# The work function and maximum atomic spin moment of films with (010) faces

Here are the work function and maximum atomic spin moment I calculated for 13 films with (010) faces, using r2SCAN as implemented in VASP. The crystal structures themselves had been relaxed beforehand with PBEsol.

```
crystal          crystal structure                    film  work function (eV)  max. spin moment of an atom (μB)
FeB4(010)                     Pnnm                   5.3 Å               5.947                               1.3
FeNiB2(010)                 Pmc2_1                   3.9 Å               5.117                               2.2
CoNi2Pt2(010)                 Imm2                   5.4 Å               5.067                               2.2
CoPt2Ir(010)                     –  8 Å, Co at the surface               4.960                               2.2
Fe3Co2(010)                   Fmmm                   5.9 Å               4.947                               2.9
Fe3Co(010)                    Immm                   7.9 Å               4.905                               2.9
FeCo(010)                     Cmme                   7.9 Å               4.896                               2.9
CrCo2Pd3O6(010)               C2/m                  12.8 Å               4.659                               2.8
Fe2Co2NiPt(010)               Amm2                   5.5 Å               4.593                               3.2
CoNiCu(010)                   Imm2                   8.8 Å               4.586                               2.0
NbVO4(010)                    Pmma                   7.8 Å               4.167                               1.7
Zr2Ti2CrN5(010)               Immm                   6.5 Å               2.956                               3.2
Zr2VCN2(010)                  Imm2                   6.7 Å               2.893                               1.5
```

Among the crystals that contain cobalt, of which there are 8, the mean maximum atomic spin moment comes to 2.6 μB. The other crystals have a mean of 2.0 μB. Between the maximum atomic spin moment and the work function I can see no clear relation in this table.